Using UPET 0.3.1 at the PET-MAD-S 1.6 level, the change in volume per atom and distance to the site's neighbours were obtained for 19 point defects in crystals that contain aluminium. They are listed below.

| crystal | crystal structure | defect | change in volume (%) | mean distance to neighbours (Å) |
|---|---|---|---|---|
| AlCuSeS | R3m | 25% Pt | 1.4 | 2.3502 |
| AlBiO3 | R3c | 25% Sn | 6.4 | 2.0554 |
| ScAlAs2 | R-3m | Zn-doped, cell of 28 atoms | 0.0 | 2.6986 |
| AlInSbP | P3m1 | Mg-doped, cell of 36 atoms | 0.8 | 2.6680 |
| Nb2Al5Cu2Rh5 | P4mm | 10% Sn | 1.6 | 2.6688 |
| AlGa2SbAs2 | Cm | 25% Ge | 0.1 | 2.4317 |
| Al | hcp | 3.12% In | 2.0 | 2.9193 |
| Al3Ag | C2/m | Au-doped, cell of 36 atoms | 0.0 | 2.8379 |
| ScAl | CsCl type | Hf-doped, cell of 32 atoms | -0.4 | 2.9031 |
| AlIn4P5 | I-4 | Te-doped, cell of 30 atoms | 2.2 | 2.8455 |
| Al4GaSb4As | Cm | Pb-doped, cell of 30 atoms | 2.3 | 2.8628 |
| Al3In2As3P2 | R3m | Si-doped, cell of 30 atoms | 0.9 | 2.4452 |
| YAl2 | cubic Laves | Ge-doped, cell of 24 atoms | -0.5 | 2.8187 |
| Al3Ga2P5 | Imm2 | Sn-doped, cell of 30 atoms | 1.5 | 2.5032 |
| Al6Ge5 | R-3c | Sn-doped, cell of 44 atoms | 1.2 | 2.7477 |
| Ti3AlC | Pm-3m | B-doped, cell of 35 atoms | 1.0 | 2.1318 |
| Sc2AlIn3N6 | P3m1 | Zr-doped, cell of 36 atoms | 0.9 | 2.2250 |
| Al5GaAs6 | Pmm2 | 8.33% Se | 0.6 | 2.5606 |
| HfAl | P4/mmm | 6.25% Nb | -0.6 | 2.9291 |

At 6.4 %, the change in volume per atom of AlBiO3 with 25% Sn is the largest in the table. That of HfAl with 6.25% Nb, -0.6 %, is the smallest. Across this table, the distance to the site's neighbours gives no clear guide to the change in volume per atom.